Minimum direct gap, electron affinity and surface energy of films that contain tellurium

Here we have 13 films that contain tellurium, and for each one the table lists the minimum direct gap, electron affinity and surface energy, all calculated with PBE in GPAW with local orbitals.

```json
[
  {"crystal": "Sn2TeS3(010)", "crystal structure": "Imm2", "film": "8.0 Å", "minimum direct gap (eV)": 0.6, "electron affinity (eV)": 5.03, "surface energy (J/m²)": 0.21},
  {"crystal": "GeTe(11-20)", "crystal structure": "R3m", "film": "12.7 Å", "minimum direct gap (eV)": 0.8, "electron affinity (eV)": 3.91, "surface energy (J/m²)": 0.31},
  {"crystal": "In2Sb2Te5Se(010)", "crystal structure": "Cm", "film": "6.4 Å", "minimum direct gap (eV)": 0.8, "electron affinity (eV)": 4.11, "surface energy (J/m²)": 0.32},
  {"crystal": "InSb3Te4Se2(010)", "crystal structure": "Cm", "film": "8.4 Å", "minimum direct gap (eV)": 1.1, "electron affinity (eV)": 3.89, "surface energy (J/m²)": 0.26},
  {"crystal": "Ge3TeSeS(010)", "crystal structure": "Cm", "film": "4.0 Å", "minimum direct gap (eV)": 1.2, "electron affinity (eV)": 3.93, "surface energy (J/m²)": 0.23},
  {"crystal": "GeSnTeS(11-20)", "crystal structure": "R3m", "film": "4.2 Å", "minimum direct gap (eV)": 1.4, "electron affinity (eV)": 3.61, "surface energy (J/m²)": 0.21},
  {"crystal": "CdTe(10-10)", "crystal structure": "wurtzite", "film": "8.1 Å", "minimum direct gap (eV)": 1.4, "electron affinity (eV)": 3.90, "surface energy (J/m²)": 0.24},
  {"crystal": "Cd3Te2Se(11-20)", "crystal structure": "P3m1", "film": "6.9 Å", "minimum direct gap (eV)": 1.5, "electron affinity (eV)": 3.90, "surface energy (J/m²)": 0.30},
  {"crystal": "BiSb3Te5Se(010)", "crystal structure": "Cm", "film": "4.3 Å", "minimum direct gap (eV)": 1.5, "electron affinity (eV)": 3.18, "surface energy (J/m²)": 0.24},
  {"crystal": "ZnTe(110)", "crystal structure": "zinc blende", "film": "13.1 Å", "minimum direct gap (eV)": 1.6, "electron affinity (eV)": 3.59, "surface energy (J/m²)": 0.32},
  {"crystal": "MgTe(110)", "crystal structure": "zinc blende", "film": "6.9 Å", "minimum direct gap (eV)": 2.4, "electron affinity (eV)": 3.38, "surface energy (J/m²)": 0.38},
  {"crystal": "ZnCdTe2(11-20)", "crystal structure": "P3m1", "film": "4.5 Å", "minimum direct gap (eV)": 2.6, "electron affinity (eV)": 2.90, "surface energy (J/m²)": 0.22},
  {"crystal": "TeO2(010)", "crystal structure": "P2_12_12_1", "film": "5.1 Å", "minimum direct gap (eV)": 3.0, "electron affinity (eV)": 2.35, "surface energy (J/m²)": 0.43}
]
```

Nothing in the table has a minimum direct gap above that of TeO2(010), 3.0 eV, or below that of Sn2TeS3(010), 0.6 eV. Broadly, crystals with a larger electron affinity have a smaller minimum direct gap, though not every pair follows this. Not every pair fits. With 3.90 eV, Cd3Te2Se(11-20) has a larger electron affinity than GeSnTeS(11-20) (3.61 eV), and still its minimum direct gap of 1.5 eV is larger than that of GeSnTeS(11-20), 1.4 eV.